# Crystals of space group P-42m compared by Debye temperature and lattice parameter c

The table below lists the Debye temperature and lattice parameter c of 14 crystals of space group P-42m. I calculated all values with PBEsol in VASP 6.6.1.

| crystal | elastic Debye temperature (K) | c (Å) |
|---|---|---|
| Cu2HgI4 | 134 | 6.2484 |
| Al4Bi2SbAs | 248 | 6.1448 |
| Si5Sn2Pb | 319 | 5.8694 |
| Ga4Sb2AsP | 301 | 5.8435 |
| Zn4Te2SeS | 258 | 5.7686 |
| Si5GeSn2 | 392 | 5.7652 |
| Al4SbAsP2 | 399 | 5.6996 |
| Al2GaBAs4 | 405 | 5.4851 |
| Ga4AsPN2 | 435 | 5.0141 |
| Al4AsPN2 | 510 | 4.9656 |
| YAl2GaN4 | 522 | 4.6785 |
| ScAl2GaN4 | 644 | 4.5634 |
| ScAlGa2N4 | 582 | 4.5156 |
| AlGa2BN4 | 820 | 4.2364 |

Of all the crystals in the table, AlGa2BN4 has the highest Debye temperature, 820 K. The lowest Debye temperature, 134 K, belongs to Cu2HgI4. The Debye temperature and the lattice parameter c largely move against each other: the higher the one, the smaller the other, as a rule. Si5Sn2Pb and Zn4Te2SeS break the pattern. With 319 K, Si5Sn2Pb has the higher Debye temperature (against 258 K for Zn4Te2SeS), while its lattice parameter c of 5.8694 Å is larger than the 5.7686 Å of Zn4Te2SeS. The 6 crystals that contain nitrogen average 586 K in Debye temperature. The remaining ones average 307 K.

Keep in mind that calculations of this sort leave open whether all of these crystals can be made, and some exist only on paper.